# Computed surface energy, ionisation energy and mean nearest-neighbour distance for a set of films that contain aluminium

The surface energy, ionisation energy and mean nearest-neighbour distance given here for 9 films that contain aluminium were obtained by calculation, with r2SCAN+D4 as the method and the unnamed code as the code.

```
crystal          crystal structure    film  surface energy (J/m²)  ionisation energy (eV)  mean nearest-neighbour distance (Å)
Sr3Al2O6(101)               I4/mmm  11.0 Å                  1.152                   4.596                                2.018
Al2BN3(100)                 Cmc2_1   4.5 Å                  3.181                   4.633                                1.679
Ga3AlN4(010)                  C2/m   6.0 Å                  2.532                   4.794                                1.932
GaAlAs2(11-20)                P3m1  16.0 Å                  0.833                   5.359                                2.429
AlGaAsP(010)                    Cm  11.8 Å                  0.998                   5.569                                2.362
AlGaIn2P4(010)                  Cm  10.1 Å                  0.925                   5.584                                2.390
AlP(10-10)                wurtzite  10.0 Å                  1.028                   5.917                                2.314
AlN(11-20)                wurtzite   6.3 Å                  2.699                   6.011                                1.813
Al2Ga2SiO8(001)               C2/m   7.5 Å                  1.784                   6.857                                1.785
```

The two properties tend to move in opposite directions: where the surface energy is higher, the mean nearest-neighbour distance is usually smaller. The tendency does not hold for Ga3AlN4(010) and Al2Ga2SiO8(001). Here the crystal with the higher surface energy is Ga3AlN4(010) (2.532 J/m² against 1.784 J/m²), but the mean nearest-neighbour distance of Ga3AlN4(010) (1.932 Å) is larger than that of Al2Ga2SiO8(001) (1.785 Å). If the crystals that contain nitrogen are taken separately, their 3 values of surface energy average 2.804 J/m², whereas the others average 1.120 J/m².